Listed here are 9 crystals of the Cu3Au type together with their density of states near the Fermi level and Fermi velocity, which were computed with r2SCAN using VASP. The geometries were taken from an earlier relaxation with PBEsol. The mean atomic mass is fixed by the formula of each crystal and is therefore not a calculated quantity.

```
crystal,DOS within 0.2 eV of the Fermi level (states/eV per atom),mean atomic mass (u),mean Fermi velocity (×10⁵ m/s)
ErGa3,1.992,94.11,1.71
Ni3Pt,1.236,92.79,2.97
ScIr3,0.960,155.40,4.16
CdPt3,0.930,174.41,4.22
Mn3Ge,0.830,59.36,1.79
MnPt3,0.680,160.04,4.92
LuPt3,0.642,190.05,4.27
HfIr3,0.620,188.79,5.27
In3Cu,0.442,102.00,12.57
```

Of all the crystals in the table, ErGa3 shows the highest density of states near the Fermi level (1.992 states/eV per atom) and In3Cu the lowest (0.442 states/eV per atom). The density of states near the Fermi level and the Fermi velocity tend to move in opposite directions: where the density of states near the Fermi level is higher, the Fermi velocity is mostly lower. The tendency does not hold for every pair. ScIr3 has the higher density of states near the Fermi level (0.960 states/eV per atom against 0.830 states/eV per atom for Mn3Ge), yet its Fermi velocity of 4.16 ×10⁵ m/s is higher than that of Mn3Ge, at 1.79 ×10⁵ m/s.